# Results for crystals of space group P31m: formation energy, volume per atom and minimum direct gap

For 10 crystals of space group P31m, the formation energy, volume per atom and minimum direct gap given here were obtained from calculations with r2SCAN, performed in the unnamed code.

<table>
<tr><th>crystal</th><th>formation energy (eV/atom)</th><th>volume per atom (Å³)</th><th>minimum direct gap (eV)</th></tr>
<tr><td>MgCd5SeS5</td><td>-0.95</td><td>25.5</td><td>1.841</td></tr>
<tr><td>Mg3Zn2CdO6</td><td>-2.17</td><td>12.5</td><td>1.834</td></tr>
<tr><td>ScAl2In3N6</td><td>-0.84</td><td>13.5</td><td>1.707</td></tr>
<tr><td>GaIn5P6</td><td>-0.39</td><td>24.8</td><td>1.181</td></tr>
<tr><td>MgZn3Pb2Se6</td><td>-0.73</td><td>28.0</td><td>1.026</td></tr>
<tr><td>ScIn5N6</td><td>-0.39</td><td>15.4</td><td>0.987</td></tr>
<tr><td>AlIn5N6</td><td>-0.34</td><td>14.6</td><td>0.609</td></tr>
<tr><td>Al3In3Sb2AsP3</td><td>-0.34</td><td>26.2</td><td>0.443</td></tr>
<tr><td>GaIn5N6</td><td>-0.18</td><td>14.8</td><td>0.292</td></tr>
<tr><td>GaIn5As6</td><td>-0.39</td><td>27.4</td><td>0.191</td></tr>
</table>

In general, the formation energy tends to be lower where the minimum direct gap is larger. One deviation concerns AlIn5N6 and GaIn5As6. The minimum direct gap is larger for AlIn5N6, at 0.609 eV against 0.191 eV, but the formation energy of AlIn5N6, -0.34 eV/atom, is higher than that of GaIn5As6, -0.39 eV/atom. A comparison of averages gives a mean formation energy of -0.41 eV/atom for the 7 crystals that contain indium, against -1.28 eV/atom for all other entries. The formation energy ranges from -2.17 eV/atom for Mg3Zn2CdO6 to -0.18 eV/atom for GaIn5N6. Although the minimum direct gap of MgCd5SeS5 (1.841 eV) is close to that of Mg3Zn2CdO6 (1.834 eV), the two crystals differ markedly in formation energy: -0.95 eV/atom against -2.17 eV/atom.